The lattice parameter c, elastic constant C33, elastic constant C13 and mean nearest-neighbour distance of crystals of the NiAs type

For 7 crystals of the NiAs type, we calculated the lattice parameter c, elastic constant C33, elastic constant C13 and mean nearest-neighbour distance with r2SCAN in VASP 6.6.1, and the results are listed in the table.

| crystal | c (Å) | C33 (GPa) | C13 (GPa) | mean nearest-neighbour distance (Å) |
|---|---|---|---|---|
| TiAs | 6.041 | 216 | 104.0 | 2.6039 |
| AuSi | 5.471 | 231 | 80.7 | 2.6291 |
| PdS | 5.778 | 209 | 113.8 | 2.5332 |
| InAu | 5.625 | 125 | 76.3 | 2.8302 |
| AuPb | 5.665 | 117 | 54.9 | 2.9120 |
| PdTe | 5.741 | 150 | 78.0 | 2.8099 |
| PtSb | 5.531 | 250 | 100.2 | 2.7724 |

As a rule, the crystals with a higher elastic constant C13 have a smaller mean nearest-neighbour distance, though the rule is not strict. PtSb and AuSi run against this: PtSb has the higher elastic constant C13 (100.2 GPa against 80.7 GPa), yet its mean nearest-neighbour distance is larger (2.7724 Å against 2.6291 Å). If we sort the table by mean nearest-neighbour distance, AuPb comes out on top with 2.9120 Å and PdS at the bottom with 2.5332 Å.